This report covers 14 point defects in crystals that contain carbon. Their distance to the site's neighbours, change in volume per atom and density of states near the Fermi level were obtained from PBEsol calculations carried out with VASP.

```
crystal     crystal structure                                              defect  mean distance to neighbours (Å)  change in volume (%)  DOS within 0.4 eV of the Fermi level (states/eV per atom)
Zr2InC               P6_3/mmc                                            12.5% Zn                            3.219                  -0.7                                                      0.403
NbMo3CN3                 P3m1                          Se-doped, cell of 32 atoms                            2.391                   4.2                                                      0.399
Hf4CN3                 I4/mmm                                             16.7% B                            2.290                   2.4                                                      0.229
Zr3HfC4                 Pm-3m                          Nb-doped, cell of 32 atoms                            2.288                  -0.7                                                      0.170
TaC                 NiAs type                          Mo-doped, cell of 36 atoms                            2.261                  -0.6                                                      0.440
Si7Ge4SnC4               P3m1                                            4.76% Ga                            2.260                   0.4                                                      0.123
HfTiC                    Cmmm                          Zr-doped, cell of 24 atoms                            2.245                   1.8                                                      0.627
Ti4NbC2N3                 R3m                                             16.7% O                            2.207                   0.5                                                      0.397
Hf2InC               P6_3/mmc                                              25% Ta                            2.201                  -3.3                                                      0.316
GaMo2C               P6_3/mmc  12.5% B, −0.75% biaxial strain in the (0001) plane                            2.138                   0.1                                                      0.564
Si5Ge2C3                   Cm                          Ga-doped, cell of 30 atoms                            2.086                   1.5                                                      0.179
Si2GeC                  P-4m2                                            6.25% Al                            2.083                   0.4                                                      0.138
ZrTiInC                 P-6m2                                               25% V                            2.083                  -1.4                                                      0.419
Si7C5                    P3m1                                               20% H                            1.120                   7.0                                                      0.126
```

Sorted from the largest change in volume per atom to the smallest change in volume per atom, the list starts with Si7C5 with 20% H at 7.0 % and ends with Hf2InC with 25% Ta at -3.3 %. We looked for a trend between the change in volume per atom and the density of states near the Fermi level here and found none worth stating. The 3 crystals that contain indium have a mean change in volume per atom of -1.8 %, the others one of 1.5 %.